Minimum direct gap and volume per atom in crystals that contain beryllium

With SCAN in GPAW, we calculate the minimum direct gap and volume per atom of 14 crystals that contain beryllium and list them below. The formula gives the mean atomic mass directly, independent of the calculations.

| crystal | structure | minimum direct gap (eV) | volume per atom (Å³) | mean atomic mass (u) |
|---|---|---|---|---|
| K2Be2BiAs | P-6m2 | 0.55 | 25.9 | 63.4 |
| K2Be2SbAs | P-6m2 | 1.02 | 24.9 | 48.8 |
| BeTe | wurtzite | 3.12 | 22.4 | 68.3 |
| K2Be2AsP | P-6m2 | 1.38 | 21.6 | 33.7 |
| Sc2BeP2S | P-6m2 | 1.51 | 21.2 | 32.2 |
| Zn2Be2SeS3 | P3m1 | 2.79 | 17.7 | 40.5 |
| BeGeP2 | I-42d | 1.51 | 17.5 | 35.9 |
| BeSe | wurtzite | 4.59 | 17.2 | 44.0 |
| BeSe | zinc blende | 5.00 | 17.2 | 44.0 |
| ZnBeS2 | P-4m2 | 3.62 | 16.8 | 34.6 |
| Be4SeS3 | P-43m | 3.13 | 15.1 | 26.4 |
| BeSe | rock salt | 3.57 | 14.8 | 44.0 |
| BeSe | NiAs type | 2.90 | 14.8 | 44.0 |
| BeO | wurtzite | 8.39 | 6.9 | 12.5 |

BeO has the largest minimum direct gap in the table, 8.39 eV, and K2Be2BiAs has the smallest minimum direct gap, 0.55 eV. Where the minimum direct gap is larger, the volume per atom tends to be smaller. The tendency fails for BeSe (wurtzite) against BeSe (NiAs type): the minimum direct gap of BeSe (wurtzite) is larger (4.59 eV versus 2.90 eV), and still its volume per atom is larger (17.2 Å³ versus 14.8 Å³).